## Crystals of space group R3m: density, bulk modulus, Poisson's ratio and elastic constant C33

The table lists density, bulk modulus, Poisson's ratio and elastic constant C33 for 17 crystals of space group R3m. All values were calculated with PET-MAD-S 1.6+D3(BJ) in UPET 0.3.1.

```
crystal,density (g/cm³),bulk modulus (GPa),Poisson's ratio,C33 (GPa)
MoTeSe,7.367,45,0.204,51.26
BiSbTeSe2,6.885,35,0.276,43.03
BiSbSe3,6.760,36,0.260,46.94
ZnPbTeSe,6.246,23,0.282,26.20
Cd3Hg2Se2S3,6.195,56,0.392,82.33
AlGa3TlAs5,5.655,62,0.266,129.07
In2TeSe,5.623,27,0.273,37.19
Zn5Te3Se2,5.612,54,0.285,104.32
In2SbP,5.359,54,0.308,102.19
ZnSe,5.356,63,0.300,119.96
AlGa4As5,5.029,67,0.245,138.07
Zn2Cd3Se2S3,5.024,61,0.356,109.00
AlGa3In3P7,4.248,74,0.275,151.12
ZnS,4.193,78,0.313,144.61
Al2SbAs,4.039,60,0.271,120.74
Sc4GaN5,3.884,147,0.347,264.55
GaBP2,3.814,115,0.209,292.41
```

MoTeSe has the highest density in the table, 7.367 g/cm³. GaBP2 has the lowest density, 3.814 g/cm³. Where the density is higher, the elastic constant C33 is mostly lower.

Compare MoTeSe with ZnPbTeSe. The density is 7.367 g/cm³ for MoTeSe and 6.246 g/cm³ for ZnPbTeSe. The elastic constant C33 is 51.26 GPa and 26.20 GPa. So MoTeSe has the higher density and yet the higher elastic constant C33. The mean density is 6.119 g/cm³ for the 9 crystals that contain selenium, and 4.528 g/cm³ for the rest.